We start from a table of 12 crystals of space group I-4m2. For each one it gives the volume per atom and shear modulus, as calculated with PBE in GPAW.

| crystal | volume per atom (Å³) | shear modulus (GPa) |
|---|---|---|
| Cd2HgTe3 | 36.16 | 13 |
| ZnCd2Se3 | 27.44 | 18 |
| Zn3Te2S | 26.00 | 25 |
| Al3BiSb2 | 31.05 | 27 |
| Si2Ge3Pb | 25.30 | 35 |
| Ga3SbP2 | 23.92 | 40 |
| Si2Ge3Sn | 24.43 | 45 |
| Si4GeSn | 23.29 | 50 |
| HfGeO4 | 12.74 | 60 |
| Ti3Pt3SiGe2 | 17.63 | 62 |
| YScP2O8 | 11.58 | 66 |
| SiGeO4 | 9.92 | 110 |

On the whole, the volume per atom decreases as the shear modulus increases. Check Al3BiSb2 and ZnCd2Se3 for yourself. Al3BiSb2 has the higher shear modulus (27 GPa, against 18 GPa for ZnCd2Se3), yet its volume per atom (31.05 Å³) is larger than that of ZnCd2Se3 (27.44 Å³).